### Calculated formation energy and maximum atomic spin moment for crystals of space group P4/mmm

The table lists the formation energy and maximum atomic spin moment of 9 crystals of space group P4/mmm, calculated with PBE in VASP. The mean atomic mass is not a calculated result but follows from the formula.

| crystal | formation energy (eV/atom) | mean atomic mass (u) | max. spin moment of an atom (μB) |
|---|---|---|---|
| InFePt2 | -0.24 | 140.2 | 3.0 |
| Fe4Co3Pt | -0.05 | 74.4 | 2.8 |
| AlFePt2 | -0.56 | 118.2 | 2.8 |
| Ba2ZrMnO6 | -2.72 | 51.7 | 2.8 |
| Sr2ZrMnO6 | -2.74 | 41.7 | 2.7 |
| Fe5Co2Ni3 | -0.02 | 57.3 | 2.7 |
| MnAl | -0.28 | 41.0 | 2.4 |
| CrAl4Ni15 | -0.36 | 52.0 | 1.5 |
| Mn2Si5 | -0.20 | 35.8 | 0.5 |

Values of maximum atomic spin moment range from 0.5 μB for Mn2Si5 to 3.0 μB for InFePt2. Where the mean atomic mass is higher, the maximum atomic spin moment is mostly larger too. Compare Fe5Co2Ni3 with Ba2ZrMnO6: the mean atomic mass is 57.3 u against 51.7 u, so higher for Fe5Co2Ni3, while the maximum atomic spin moment of Fe5Co2Ni3 is smaller, 2.7 μB against 2.8 μB. Ba2ZrMnO6 (51.7 u) and CrAl4Ni15 (52.0 u) differ little in mean atomic mass. Their maximum atomic spin moment, however, is 2.8 μB and 1.5 μB respectively. Splitting the table, the 4 crystals that contain iron give a mean maximum atomic spin moment of 2.8 μB, and the rest give 2.0 μB.